**Crystals of space group I4/mcm: mean nearest-neighbour distance and density**

I ran r2SCAN calculations in VASP for 12 crystals of space group I4/mcm, and the table collects the resulting mean nearest-neighbour distance and density. No calculation lies behind the mean atomic mass. The formula fixes it.

| crystal | mean nearest-neighbour distance (Å) | mean atomic mass (u) | density (g/cm³) |
|---|---|---|---|
| Ti5SiB2 | 2.28 | 36.1 | 4.476 |
| InS | 2.70 | 73.4 | 4.758 |
| AlGaO3 | 1.88 | 28.9 | 5.144 |
| SrRuO3 | 2.10 | 47.3 | 6.449 |
| In4PbTe3 | 3.19 | 131.2 | 6.940 |
| Mn2B | 2.11 | 40.2 | 7.808 |
| FeSn2 | 2.76 | 97.8 | 8.369 |
| HfPbO3 | 2.19 | 86.7 | 10.439 |
| Hf2Ge | 2.76 | 143.2 | 12.456 |
| Hf2Co | 2.67 | 138.6 | 13.025 |
| Hf2Rh | 2.76 | 153.3 | 13.166 |
| Hf2Ir | 2.77 | 183.1 | 15.395 |

Of all the crystals in the table, Hf2Ir has the highest density, 15.395 g/cm³. The lowest density, 4.476 g/cm³, belongs to Ti5SiB2. Crystals with a higher density mostly turn out to have a higher mean atomic mass as well. The tendency does not hold for Mn2B compared with InS. Although the density of Mn2B is higher (7.808 g/cm³ against 4.758 g/cm³), its mean atomic mass, 40.2 u, is lower than the 73.4 u of InS. It may seem surprising that InS, with its heavier atoms, is the less dense of the two. The explanation is the space each atom occupies, 25.63 Å³ for InS against 8.56 Å³ for Mn2B. Because density is mean atomic mass over volume per atom, the larger volume outweighs the heavier mass. Likewise, HfPbO3 has a higher density than In4PbTe3 (10.439 g/cm³ and 6.940 g/cm³), while the mean atomic mass of HfPbO3, 86.7 u, is lower than the 131.2 u of In4PbTe3. I find the comparison between In4PbTe3 and HfPbO3 instructive. In4PbTe3 has the heavier atoms, but each takes up 31.38 Å³, against 13.80 Å³ in HfPbO3. Since density is the mean atomic mass divided by the volume per atom, that larger volume is what makes In4PbTe3 the less dense crystal. On average, the density is 12.896 g/cm³ for the 5 crystals that contain hafnium and 6.278 g/cm³ for the rest.